For 9 crystals that contain osmium, the mean nearest-neighbour distance and density were calculated with PBEsol using GPAW, and the results are given below.

| crystal | structure | mean nearest-neighbour distance (Å) | density (g/cm³) |
|---|---|---|---|
| HfOs2 | P6_3/mmc | 2.6821 | 19.03 |
| Os3Si | Fm-3m | 2.6111 | 18.14 |
| NbOs2 | cubic Laves | 2.6965 | 16.76 |
| Fe2PtOs | P4/mmm | 2.5974 | 16.04 |
| OsSi | CsCl type | 2.5423 | 14.33 |
| TiOs | CsCl type | 2.6511 | 13.78 |
| OsB2 | Pmmn | 1.9337 | 12.99 |
| Li3Os4Si3 | C2/m | 2.4051 | 11.88 |
| Al4CoOs3 | Im-3m | 2.5684 | 11.74 |

The mean nearest-neighbour distance generally follows the density: a higher density mostly comes with a larger mean nearest-neighbour distance. The tendency does not hold for Fe2PtOs and TiOs. With 16.04 g/cm³ against 13.78 g/cm³, Fe2PtOs leads in density, while its mean nearest-neighbour distance of 2.5974 Å is smaller than the 2.6511 Å of TiOs. The density ranges from 11.74 g/cm³ for Al4CoOs3 to 19.03 g/cm³ for HfOs2.